For 7 crystals of the Cu3Au type that contain palladium I calculated the elastic constant C12, formation energy, elastic constant C44 and Young's modulus with SevenNet-l3i5, using SevenNet, and collected the results in the table below.

| crystal | C12 (GPa) | formation energy (eV/atom) | C44 (GPa) | Young's modulus (GPa) |
|---|---|---|---|---|
| Fe3Pd | 138.55 | -0.02 | 56.34 | 70.3 |
| ScPd3 | 115.24 | -0.86 | 62.17 | 134.5 |
| TiPd3 | 140.06 | -0.64 | 69.24 | 158.0 |
| Pd3Ru | 169.22 | 0.22 | 75.61 | 158.2 |
| Cu3Pd | 133.88 | -0.11 | 80.08 | 138.7 |
| Mn3Pd | 272.95 | 0.14 | 83.50 | 181.6 |
| Pd3Pt | 168.67 | -0.03 | 86.39 | 155.3 |

If you sort by formation energy, Pd3Ru comes out on top with 0.22 eV/atom and ScPd3 at the bottom with -0.86 eV/atom. Elastic constant C12 and formation energy broadly move in the same direction in this set: a higher elastic constant C12 tends to come with a higher formation energy. TiPd3 and Fe3Pd go against the trend. The elastic constant C12 is higher for TiPd3 (140.06 GPa versus 138.55 GPa), but the formation energy of TiPd3 (-0.64 eV/atom) is lower than that of Fe3Pd (-0.02 eV/atom). With an elastic constant C12 of 138.55 GPa for Fe3Pd and 140.06 GPa for TiPd3, the two are close in that respect, yet the formation energy is quite different (-0.02 eV/atom versus -0.64 eV/atom).